Table of volume per atom and formation energy for crystals that contain silver

For 15 crystals that contain silver, we calculated the volume per atom and formation energy with PET-OMAD-S, using UPET, and gathered the results in the table. Unlike the other properties, the mean atomic mass needs no calculation beyond simple arithmetic, since it comes straight from the formula.

```
crystal,structure,mean atomic mass (u),volume per atom (Å³),formation energy (eV/atom)
Li4Cu3AgS4,I-42m,37.88,14.70,-0.717
ScAgSn,half-Heusler,90.51,22.07,-0.505
AgGaS2,P-4m2,60.43,20.92,-0.496
AgGaS2,Pmn2_1,60.43,21.26,-0.431
Hf4ZnAl4Ga2Ag,P-1,94.55,16.68,-0.421
MgGaAgPt,F-43m,99.24,15.84,-0.357
Cu2AgPd3Sn2,Pm,98.96,15.47,-0.280
Ag3AuHg4Te4I4,Pm,146.31,33.24,-0.189
Ag2SeBr6,Fm-3m,86.02,26.88,-0.072
InAgAu2,P3m1,154.16,18.18,0.010
Cu2AgSn,P2_1/m,88.42,15.30,0.013
CuAg2Pb,Pmn2_1,121.62,18.18,0.154
Al3Ag,P6_3/mmc,47.20,17.72,0.154
In2Ag2Si,Cm,94.69,19.65,0.164
Cu4Ag2AuSn,P3m1,98.20,15.30,0.175
```

Ag3AuHg4Te4I4 has the largest volume per atom in the table, at 33.24 Å³, and Li4Cu3AgS4 the smallest, at 14.70 Å³. In this set, the volume per atom does not follow the formation energy in any obvious way. The 5 crystals that contain copper have a mean volume per atom of 15.79 Å³, compared with 21.24 Å³ for the rest.